### Table of minimum optical phonon frequency, maximum zone-centre phonon frequency without LO shift, density and minimum direct gap for crystals of two elements

In the table I have put together the minimum optical phonon frequency, maximum zone-centre phonon frequency without LO shift, density and minimum direct gap of 12 crystals of two elements. I calculated every value myself in SIESTA at the vdW-DF-cx level.

| crystal | structure | min. optical phonon at Γ (cm⁻¹) | max. phonon at Γ, no LO shift (cm⁻¹) | density (g/cm³) | minimum direct gap (eV) |
|---|---|---|---|---|---|
| BN | R3m | 697.25 | 1386.80 | 2.4 | 4.58 |
| Si3N4 | P6_3/m | 168.99 | 1033.89 | 3.1 | 4.31 |
| WO3 | P6/mmm | −272.83 | 978.78 | 6.3 | 1.26 |
| TiO2 | P4_2/nmc | −103.19 | 679.21 | 4.5 | 2.45 |
| LiF | wurtzite | 158.27 | 508.21 | 2.0 | 7.36 |
| Si7Sn | P-4m2 | 67.13 | 489.80 | 2.9 | 0.35 |
| MoS2 | P6_3/mmc | 34.72 | 466.79 | 5.0 | 1.71 |
| GaSe | R3m | 57.23 | 304.32 | 4.9 | 0.79 |
| InS | P6_3/mmc | 27.69 | 294.00 | 4.6 | 0.74 |
| BaSe3 | P-42_1m | 61.35 | 224.33 | 5.7 | 1.06 |
| K2Se | antifluorite | 119.24 | 122.71 | 2.3 | 2.40 |
| K2Te | antifluorite | 112.63 | 115.32 | 2.5 | 2.31 |

There is a rough trend in the table. The crystals with a higher minimum optical phonon frequency usually have a lower density. I noticed at least one case that does not fit. With 61.35 cm⁻¹, the minimum optical phonon frequency of BaSe3 is higher than the −103.19 cm⁻¹ of TiO2, but the density of BaSe3 is higher, at 5.7 g/cm³ against 4.5 g/cm³. Where the table gives a negative phonon frequency, the frequency is really imaginary. I take this to mean that the structure is not stable in this form.